Using VASP 6.6.1 with PBE, the net spin moment per atom, band gap and density were computed for 8 crystals that contain rubidium. The table below summarises the results.

```
crystal    structure  net moment per atom (μB)  band gap (eV)  density (g/cm³)
Rb2NaFeF6      Fm-3m                     0.500          1.591            3.780
Rb2MoCl6       Fm-3m                     0.222          0.000            2.966
RbLiTi4O8      F-43m                     0.051          0.000            3.914
RbVF3       P6_3/mmc                     0.600          0.348            3.543
Rb4MoSeS3        R3m                     0.222          0.346            3.194
Rb2NiO2       I4/mmm                     0.400          1.057            3.661
RbFeTe2         C2/c                     0.000          0.295            4.538
Rb2MnS2         Ibam                     1.000          1.110            3.157
```

On the whole, where the net spin moment per atom was larger, the band gap was larger too. Compared with RbFeTe2, Rb2MoCl6 had a larger net spin moment per atom, 0.222 μB against 0.000 μB, and yet a smaller band gap, 0.000 eV against 0.295 eV, contrary to the tendency.